## Calculated minimum direct gap, lattice parameter a and formation energy in crystals of space group Fm-3m

Calculated minimum direct gap, lattice parameter a and formation energy are given here for 6 crystals of space group Fm-3m. The method is RPBE, and the program is GPAW 26.7.0. No calculation enters the mean atomic mass. It is fixed by the composition.

| crystal | mean atomic mass (u) | minimum direct gap (eV) | a (Å) | formation energy (eV/atom) |
|---|---|---|---|---|
| LaAl2BiO6 | 50 | 2.094 | 7.68 | -2.3995 |
| K2TaNbO6 | 45 | 1.772 | 8.11 | -2.4015 |
| Ba2TiSnO6 | 54 | 2.574 | 8.28 | -2.4211 |
| Ba2ZrSnO6 | 58 | 3.634 | 8.46 | -2.5642 |
| LaScAl2O6 | 33 | 1.736 | 7.55 | -2.7957 |
| LaLuAl2O6 | 46 | 3.312 | 7.59 | -2.9106 |

Of the crystals in the table, Ba2ZrSnO6 has the largest lattice parameter a, at 8.46 Å. The smallest lattice parameter a belongs to LaScAl2O6, at 7.55 Å. Crystals with a larger lattice parameter a mostly have a higher mean atomic mass as well. The rule has exceptions. Compare K2TaNbO6 with LaAl2BiO6. The lattice parameter a of K2TaNbO6 is larger: 8.11 Å against 7.68 Å. The mean atomic mass of K2TaNbO6 is lower: 45 u against 50 u. The 3 crystals that contain lanthanum have a mean lattice parameter a of 7.61 Å. For the others the mean is 8.28 Å.